For 14 crystals that contain zirconium, Poisson's ratio, bulk modulus, Debye temperature and maximum zone-centre phonon frequency without LO shift were computed with SevenNet-0, using SevenNet 0.13.0, and are collected below.

| crystal | Poisson's ratio | bulk modulus (GPa) | elastic Debye temperature (K) | max. phonon at Γ, no LO shift (cm⁻¹) |
|---|---|---|---|---|
| Ba3ZrSn2O9 (P4/mmm) | 0.25 | 142.3 | 480.1 | 672.04 |
| LiZr2BiO6 (R3) | 0.29 | 87.1 | 373.7 | 727.80 |
| ZrHfGe2O8 (Pm) | 0.29 | 96.5 | 400.4 | 850.51 |
| Zr3NbO8 (R-3m) | 0.32 | 217.6 | 565.1 | 497.17 |
| ZrTi2NbO8 (Imm2) | 0.32 | 189.1 | 584.3 | 647.41 |
| Zr3HfN4 (Pm-3m) | 0.33 | 267.4 | 495.0 | 358.33 |
| ZrZnO3 (R3c) | 0.34 | 164.7 | 478.0 | 698.25 |
| ZrWC2 (P-6m2) | 0.34 | 258.6 | 441.4 | 615.89 |
| ZrMo3N4 (P-3m1) | 0.35 | 336.9 | 560.1 | 671.55 |
| ZrTaSi4 (C2/m) | 0.35 | 148.2 | 356.2 | 385.75 |
| ZrHfGe2 (P4/mmm) | 0.37 | 106.1 | 235.2 | 236.12 |
| ZrHf3Se8 (Amm2) | 0.42 | 95.0 | 178.5 | 188.87 |
| Zr3Ni2PdSi3 (P3m1) | 0.43 | 136.0 | 239.2 | 358.72 |
| ErZrHf2 (Pmm2) | 0.45 | 84.8 | 108.7 | 113.29 |

- At the top of the range sits ZrHfGe2O8, with a maximum zone-centre phonon frequency without LO shift of 850.51 cm⁻¹. ErZrHf2 is at the bottom with 113.29 cm⁻¹.
- Sorting by Poisson's ratio roughly reverses the order by maximum zone-centre phonon frequency without LO shift, with a higher Poisson's ratio usually meaning a lower maximum zone-centre phonon frequency without LO shift.
- Compared with Zr3HfN4, ZrMo3N4 has a higher Poisson's ratio, 0.35 against 0.33, and nevertheless a higher maximum zone-centre phonon frequency without LO shift, 671.55 cm⁻¹ against 358.33 cm⁻¹.
- Mean maximum zone-centre phonon frequency without LO shift: 682.20 cm⁻¹ for the 6 crystals that contain oxygen, 366.06 cm⁻¹ for all others.